For 16 films with (100) faces, the surface energy and work function were calculated with PBEsol using VASP, and the results are collected in the table below.

```
crystal         crystal structure    film  surface energy (J/m²)  work function (eV)
ScVB2(100)                 Pmn2_1   7.6 Å                   2.71               3.629
Fe3NiP2(100)               Pmn2_1   7.0 Å                   2.41               4.798
CoRh(100)                    C2/m   8.3 Å                   2.36               5.180
HfMoN2(100)                  Pnnm   5.0 Å                   2.29               4.183
Re2SiGe(100)                 P2_1   4.8 Å                   1.83               4.812
CeGaNi2As(100)               I4mm   6.1 Å                   1.61               3.908
CoAuSi2(100)               Pmn2_1   5.2 Å                   1.58               4.652
Co2Sb(100)                 P4/nmm   9.3 Å                   1.55               4.591
IrWO4(100)                P-42_1m   4.6 Å                   1.40               5.333
GaPd2Sb(100)               Pmn2_1   7.4 Å                   1.16               4.635
NaMnP(100)                 P4/nmm   5.6 Å                   1.14               3.201
YAgSb2(100)                P4/nmm   4.3 Å                   0.91               4.479
Au3Bi(100)                   Pmmn   6.8 Å                   0.90               4.537
Ni2SiGe(100)                 P2_1   9.2 Å                   0.77               4.673
SrCu2Sb2(100)              P4/nmm   9.0 Å                   0.71               4.064
Nb2Te3(100)                  C2/m  12.4 Å                   0.16               4.572
```

For this set of crystals, the surface energy neither rises nor falls consistently with the work function. With a work function of 4.652 eV, CoAuSi2(100) is very close to Nb2Te3(100) (4.572 eV), but the surface energy differs markedly between the two (1.58 J/m² against 0.16 J/m²). The work function ranges from 3.201 eV for NaMnP(100) to 5.333 eV for IrWO4(100).